The table below lists the density of states near the Fermi level, mean nearest-neighbour distance, work function and surface energy of 12 films that contain arsenic, all calculated with PBEsol in the unnamed code.

```
crystal	crystal structure	film	DOS within 0.2 eV of the Fermi level (states/eV per atom)	mean nearest-neighbour distance (Å)	work function (eV)	surface energy (J/m²)
Ta5As4(110)	I4/m	13.8 Å	0.4	2.61	4.056	1.147
GaAl3As4(11-20)	P-3m1	7.5 Å	0.3	2.58	5.388	0.527
HfMoAs2(010)	Imm2	5.3 Å	0.8	2.54	4.450	2.223
BaCu2As2(100)	I4/mmm	6.3 Å	0.5	2.54	3.853	0.896
TaNbAsP(010)	Imm2	8.5 Å	0.7	2.51	4.682	2.833
Mo5As4(110)	I4/m	13.5 Å	0.6	2.51	4.205	1.179
Nb2AsP(010)	Imm2	8.5 Å	0.7	2.51	4.622	2.788
BaFe2As2(100)	I4/mmm	7.8 Å	0.8	2.50	3.512	1.169
Hf2AsP(11-20)	P6_3/mmc	5.5 Å	0.4	2.49	4.119	1.915
NiRhAs(100)	P4/nmm	7.1 Å	0.6	2.35	4.892	1.773
Ni2AsP(11-20)	P-6m2	7.0 Å	0.6	2.25	5.103	1.204
AlB2AsP2(11-20)	P3m1	10.0 Å	0.1	2.05	4.632	0.720
```

Of all the crystals in the table, GaAl3As4(11-20) has the largest work function at 5.388 eV, while BaFe2As2(100) has the smallest work function at 3.512 eV. For these crystals, the work function and the mean nearest-neighbour distance appear to vary independently of each other.